The table lists the band gaps of 10 crystals of space group R3m that contain oxygen, calculated with LDA in CP2K 2026.2. The structures used here come from an earlier relaxation with PBEsol. Note on the mass column: these values follow from the formulas and are not calculated results.

| crystal | band gap (eV) | mean atomic mass (u) |
|---|---|---|
| AlBiO3 | 2.2 | 56.8 |
| CdFeSO | 0.0 | 54.1 |
| MgGa3InCdO8 | 1.8 | 42.0 |
| MnFeSO | 0.0 | 39.7 |
| Ca3BiPO8 | 1.5 | 37.6 |
| ScZnGaO4 | 1.7 | 34.9 |
| Mg2Zn3O5 | 1.2 | 32.5 |
| Ca3SbPO8 | 3.3 | 30.8 |
| Cr3Fe2O8 | 0.0 | 30.4 |
| Si3SnO8 | 3.0 | 27.6 |

A mean band gap of 0.0 eV is found for the 3 crystals that contain iron, against 2.1 eV for the remaining ones. Sorting the crystals by band gap leaves the mean atomic mass without any clear order, so the two appear unrelated in this set.